# Outward shift of the neighbours, defect formation energy and maximum shift of a host atom computed for point defects in crystals that contain titanium

For 10 point defects in crystals that contain titanium, the outward shift of the neighbours, defect formation energy and maximum shift of a host atom were calculated with MACE-MPA-0 in MACE and collected in the table below.

| crystal | crystal structure | defect | mean outward shift of neighbours (Å) | defect formation energy (eV) | max. shift of a host atom (Å) |
|---|---|---|---|---|---|
| TiAlCu6 | Pmm2 | Al-on-Ti antisite, cell of 32 atoms | −0.03 | −0.57 | 0.05 |
| Ti2WSi6 | C222 | Ti-on-W antisite, cell of 36 atoms | −0.01 | −0.52 | 0.02 |
| Ti2ReB2 | P4/mbm | Re-on-Ti antisite, cell of 30 atoms | −0.01 | 1.04 | 0.04 |
| Ti3Al5Co4 | Pm | Al vacancy (site 2 of 5), cell of 23 atoms | −0.02 | 1.81 | 0.51 |
| TiSi2 | Fddd | Ti vacancy, cell of 35 atoms | −0.05 | 1.84 | 0.13 |
| Ti | P6/mmm | Ti vacancy (14-fold site), cell of 35 atoms | 0.02 | 2.96 | 0.02 |
| TiBeB | P-6m2 | Ti-on-Be antisite, cell of 24 atoms | 0.15 | 3.80 | 0.18 |
| Ti4CN3 | Pm-3m | Ti vacancy (next to 6 N), cell of 31 atoms | 0.07 | 4.08 | 0.07 |
| Mg2TiGeO6 | R3 | O vacancy (site 1 of 2), cell of 39 atoms | 0.09 | 4.64 | 0.22 |
| HfTiO4 | P2_12_12 | O vacancy (next to 2 Hf and 1 Ti), cell of 23 atoms | 0.15 | 5.61 | 0.21 |

The table showed a tendency for crystals of higher defect formation energy to have a larger outward shift of the neighbours. An exception was the Ti vacancy in TiSi2: its defect formation energy of 1.84 eV was higher than the −0.52 eV of the Ti-on-W antisite in Ti2WSi6, yet its outward shift of the neighbours, −0.05 Å, was smaller than that of the Ti-on-W antisite in Ti2WSi6, −0.01 Å. Only neutral defects were considered, and the energies assumed exchange of atoms with the pure elements.